Mean nearest-neighbour distance and density of crystals of the Cu3Au type that contain iridium

We calculate the mean nearest-neighbour distance and density of 8 crystals of the Cu3Au type that contain iridium. We use r2SCAN and run the calculations in GPAW. The table below shows the results. The column of mean atomic mass needs no calculation. The formula determines it.

| crystal | mean atomic mass (u) | mean nearest-neighbour distance (Å) | density (g/cm³) |
|---|---|---|---|
| ScIr3 | 155.4 | 2.774 | 17.1 |
| AlIr3 | 150.9 | 2.712 | 17.8 |
| TaIr3 | 189.4 | 2.759 | 21.2 |
| GaIr3 | 161.6 | 2.722 | 18.8 |
| InIr3 | 172.9 | 2.797 | 18.6 |
| CuIr3 | 160.1 | 2.691 | 19.3 |
| NbIr3 | 167.4 | 2.758 | 18.7 |
| Cu3Ir | 95.7 | 2.595 | 12.9 |

The mean nearest-neighbour distance ranges from 2.595 Å for Cu3Ir to 2.797 Å for InIr3. Crystals with a higher mean atomic mass mostly have a larger mean nearest-neighbour distance as well. ScIr3 has a mean atomic mass of 155.4 u and a mean nearest-neighbour distance of 2.774 Å. GaIr3 has a higher mean atomic mass, 161.6 u. Its mean nearest-neighbour distance, 2.722 Å, is nonetheless smaller. This pair goes against the trend. The series AlIr3 2.712 Å, GaIr3 2.722 Å, InIr3 2.797 Å changes one element down a group. The mean nearest-neighbour distance grows at every step.